Comparison of crystals that contain titanium by density, formation energy and volume per atom

We calculated the density, formation energy and volume per atom for 9 crystals that contain titanium using HSE06 in the unnamed plane-wave code, and the results are gathered in the table. No calculation is behind the mean atomic mass. It is fixed by the composition given in the formula.

```
crystal	structure	density (g/cm³)	formation energy (eV/atom)	mean atomic mass (u)	volume per atom (Å³)
TiC	WC type	4.692	-0.2493	29.94	10.6
Zr2TiSiO8	Cmm2	4.956	-3.1586	32.20	10.8
TiAl3	P6_3/mmc	3.417	-0.3507	32.20	15.7
TiV2N	P4/nmm	5.949	-0.9857	40.94	11.4
TiNb2GeC4	P3m1	5.577	0.0622	44.29	13.2
Zr3TiNb2N6	C2/m	7.420	-1.5547	49.28	11.0
TiNb2WC4	P3m1	7.704	-0.0998	58.20	12.5
Ti3Ta3SiGe2	P-62m	9.954	-0.6321	95.53	15.9
TiTa2N	P4/nmm	12.486	-0.8484	105.94	14.1
```

At 12.486 g/cm³, TiTa2N tops the table in density, while TiAl3 sits at the bottom with 3.417 g/cm³. As a rough rule in this set, the higher the density, the higher the mean atomic mass, with some pairs breaking the pattern. There are exceptions, TiC among them. Its density (4.692 g/cm³) is higher than that of TiAl3 (3.417 g/cm³), while its mean atomic mass (29.94 u) is lower than that of TiAl3 (32.20 u). The volume per atom of TiAl3 is 15.7 Å³, that of TiC only 10.6 Å³. This is why TiAl3 ends up less dense although its atoms are heavier, since density is mass per atom over volume per atom. For the 3 entries that contain nitrogen, the density averages 8.618 g/cm³. For all other entries the average is 6.050 g/cm³.